**Density of states near the Fermi level, mean nearest-neighbour distance, maximum zone-centre phonon frequency without LO shift and Fermi velocity for crystals of the CsCl type**

Unnamed-code calculations with HSE06 gave the density of states near the Fermi level, mean nearest-neighbour distance, maximum zone-centre phonon frequency without LO shift and Fermi velocity of the 6 crystals of the CsCl type tabulated below.

```
crystal	DOS within 0.2 eV of the Fermi level (states/eV per atom)	mean nearest-neighbour distance (Å)	max. phonon at Γ, no LO shift (cm⁻¹)	mean Fermi velocity (×10⁵ m/s)
VMo	0.55	2.6340	307.5	7.980
NiSn	0.40	2.7371	124.4	7.656
AlRu	0.63	2.5742	317.1	6.757
PtRu	0.85	2.6619	165.5	6.289
TaPd	1.13	2.7799	88.3	4.353
AgRu	1.25	2.6988	225.8	4.334
```

Mean nearest-neighbour distance and maximum zone-centre phonon frequency without LO shift tend to run opposite ways: a larger mean nearest-neighbour distance mostly means a lower maximum zone-centre phonon frequency without LO shift. AgRu and PtRu run against the tendency. AgRu has the larger mean nearest-neighbour distance, 2.6988 Å against 2.6619 Å, yet the higher maximum zone-centre phonon frequency without LO shift, 225.8 cm⁻¹ against 165.5 cm⁻¹.